Listed here are 11 crystals that contain aluminium together with their Young's modulus and effective electron mass, each calculated with PBEsol in VASP 6.6.1.

```
crystal        structure  Young's modulus (GPa)  electron mass (mₑ)
Y3AlO6                R3                    184                0.53
AlB2N3            Cmc2_1                    529                0.46
Al2Si2O7           Fd-3m                    263                0.37
AlGaB2P4           P-42m                    192                0.33
Al4SbAsP2          P-42m                     98                0.20
AlInS3               R-3                     95                0.14
AlGa2P2N              Cm                    151                0.13
AlAgTeSe      I2_12_12_1                     47                0.11
Al2In2SbAsP2        Pmm2                     83                0.09
AlIn3N4            P-43m                    170                0.07
AlGa3InAs5          Imm2                     96                0.03
```

In most cases, a crystal with a higher Young's modulus also has a larger effective electron mass. Comparing AlIn3N4 with AlInS3 gives a counterexample. The Young's modulus is higher for AlIn3N4 (170 GPa against 95 GPa), while the effective electron mass is smaller (0.07 mₑ against 0.14 mₑ). Another exception concerns AlGa3InAs5 and AlAgTeSe. Of the two, AlGa3InAs5 has the higher Young's modulus, 96 GPa as opposed to 47 GPa. Its effective electron mass, however, is smaller than that of AlAgTeSe, at 0.03 mₑ against 0.11 mₑ. Taking the 3 crystals that contain nitrogen as a group gives a mean Young's modulus of 283 GPa, compared with 132 GPa for the rest of the table.